Table of density of states near the Fermi level and formation energy for crystals that contain arsenic

For 10 crystals that contain arsenic, the table shows the density of states near the Fermi level and formation energy. These were obtained from r2SCAN calculations in GPAW. The mean atomic mass follows directly from the formula. No calculation is needed for it.

```
crystal     structure  DOS within 0.2 eV of the Fermi level (states/eV per atom)  formation energy (eV/atom)  mean atomic mass (u)
YMg2AsC          P4mm                                                       0.06                      -0.635                    45
Nb4AsP3            C2                                                       0.11                      -1.028                    67
SnAsO4          I-4m2                                                       0.13                      -1.296                    43
CdSn2As2         R-3m                                                       0.27                      -0.083                   100
BaPd2As2       I4/mmm                                                       0.43                      -0.819                   100
Cu4SnAs4        P-43m                                                       0.49                       0.141                    75
CaNi2As2       I4/mmm                                                       0.49                      -0.719                    61
WAs2           I4/mcm                                                       0.56                       0.146                   111
NbAs         P6_3/mmc                                                       0.57                      -0.536                    84
AsTe      zinc blende                                                       0.69                       0.510                   101
```

- Most crystals with a higher mean atomic mass also have a higher formation energy. The rule is not strict.
- BaPd2As2 and Cu4SnAs4 go against this tendency. The mean atomic mass of BaPd2As2 is higher, 100 u against 75 u. Yet its formation energy is lower, -0.819 eV/atom against 0.141 eV/atom.
- The formation energy of AsTe is 0.510 eV/atom, the highest in the table. The formation energy of SnAsO4 is -1.296 eV/atom, the lowest.